Computed formation energies for a set of crystals of space group Pmc2_1

For 9 crystals of space group Pmc2_1, the formation energies were computed with PBE. The program used was GPAW 26.7.0. The table summarises the results. Only the mean atomic mass is not a calculated quantity here, as it follows from the formula.

| crystal | mean atomic mass (u) | formation energy (eV/atom) |
|---|---|---|
| ZnCdO2 | 52.45 | -1.20 |
| ZnCuO2 | 40.23 | -0.84 |
| HfNbCo2Si2 | 74.24 | -0.79 |
| ZrNbSi2 | 60.08 | -0.74 |
| HfNbSi2 | 81.89 | -0.68 |
| ZnCuS2 | 48.26 | -0.45 |
| ZnCuSe2 | 71.72 | -0.37 |
| FeNiB2 | 34.04 | -0.32 |
| ZnCuTe2 | 96.03 | -0.22 |

We find no clear connection between formation energy and mean atomic mass among these crystals. In the series ZnCuO2 -0.84 eV/atom, ZnCuS2 -0.45 eV/atom, ZnCuSe2 -0.37 eV/atom, ZnCuTe2 -0.22 eV/atom, a single element is replaced by the next one down its group, and each replacement raises the formation energy.